### Computed values for crystals of four elements: degree of spin polarisation near the Fermi level and maximum atomic spin moment

The table below lists the calculated degree of spin polarisation near the Fermi level and maximum atomic spin moment of 12 crystals of four elements, obtained with PBE in Quantum ESPRESSO. Note on the columns: the mean atomic mass is derived from the formula, not from the calculations.

| crystal | structure | degree of spin polarisation (%) | max. spin moment of an atom (μB) | mean atomic mass (u) |
|---|---|---|---|---|
| AlInFe2Cu2 | P-6m2 | 64.78 | 2.45 | 63.43 |
| MgZn2CuO4 | P-42m | 100.00 | 0.56 | 35.33 |
| TiNbPb2O6 | P4/mmm | 3.88 | 0.06 | 65.12 |
| LaY2TiO6 | P3m1 | 100.00 | 0.69 | 46.06 |
| MnCoNiPt | Pmmm | 20.78 | 3.24 | 91.91 |
| MnFe4Pd2Pt | Pmmm | 55.64 | 3.48 | 85.78 |
| MnCo4Pd2Pt | Pmmm | 66.83 | 3.34 | 87.32 |
| TiFe2BiO6 | R3 | 13.78 | 3.41 | 46.45 |
| RbYV2O6 | P4/mmm | 75.88 | 0.75 | 37.23 |
| TiMn2BiO6 | R3 | 100.00 | 3.90 | 46.27 |
| MnNi4Pd2Pt | Pmmm | 63.49 | 3.52 | 87.20 |
| RbYCr2O6 | P4/mmm | 100.00 | 1.62 | 37.44 |

A close match in mean atomic mass does not guarantee a similar degree of spin polarisation near the Fermi level. For TiFe2BiO6 and TiMn2BiO6, the mean atomic mass is 46.45 u and 46.27 u, while the degree of spin polarisation near the Fermi level is 13.78 % and 100.00 %. The mean atomic mass and the degree of spin polarisation near the Fermi level tend to run counter to each other, with a higher mean atomic mass generally accompanied by a lower degree of spin polarisation near the Fermi level. MnCo4Pd2Pt does not fit this tendency: its mean atomic mass is higher than that of TiFe2BiO6 (87.32 u against 46.45 u), yet its degree of spin polarisation near the Fermi level is higher (66.83 % against 13.78 %). It is worth keeping in mind that such calculations say nothing about whether every one of these crystals can be made. Some are known only on paper.